Table of calculated minimum direct gaps: crystals that contain selenium

For 16 crystals that contain selenium, the minimum direct gaps were calculated with HSE03 using VASP 6.6.1, and the results are given in the table. The crystal structures had previously been relaxed with PBEsol. The column of mean atomic masses is given by the formula of each crystal rather than by the calculations.

\begin{tabular}{lrrr}
\hline
crystal & structure & minimum direct gap (eV) & mean atomic mass (u) \\
\hline
Pb5TeSe2S2 & R-3m & 0.643 & 138.57 \\
PtSe & P4\_2/m & 0.973 & 137.03 \\
Cd2HgTe2Se & I-4m2 & 0.633 & 126.60 \\
Zn2HgTe2Se & I-4m2 & 0.930 & 110.92 \\
CdHgSeS & R3m & 0.597 & 106.01 \\
TaCu3Te2Se2 & Cmm2 & 2.209 & 98.09 \\
Mg2Cd4Te3Se3 & P3m1 & 1.169 & 93.16 \\
Zn4Te3Se & P-4m2 & 1.924 & 90.41 \\
Zn2TeSe & R3m & 1.383 & 84.33 \\
As2Se5 & Fdd2 & 2.195 & 77.81 \\
BaBeSe2 & P3m1 & 2.206 & 76.07 \\
ZnSe & zinc blende & 2.321 & 72.18 \\
FeSe2 & Pnnm & 1.877 & 71.26 \\
Zn2Cd2SeS3 & P3m1 & 2.137 & 66.34 \\
Zn2Be2SeS3 & P3m1 & 3.341 & 40.49 \\
Be3CdSeS3 & R3m & 1.731 & 39.32 \\
\hline
\end{tabular}

The largest minimum direct gap in the table is found for Zn2Be2SeS3 (3.341 eV), and the smallest minimum direct gap for CdHgSeS (0.597 eV). Across the table, a larger minimum direct gap mostly coincides with a lower mean atomic mass.

One deviation is seen for TaCu3Te2Se2 compared with Be3CdSeS3: the minimum direct gap is larger for TaCu3Te2Se2 (2.209 eV) than for Be3CdSeS3 (1.731 eV), whereas the mean atomic mass of TaCu3Te2Se2 (98.09 u) is higher than that of Be3CdSeS3 (39.32 u). Likewise, the minimum direct gap of PtSe is larger than that of CdHgSeS (0.973 eV compared with 0.597 eV), whereas its mean atomic mass is higher (137.03 u against 106.01 u).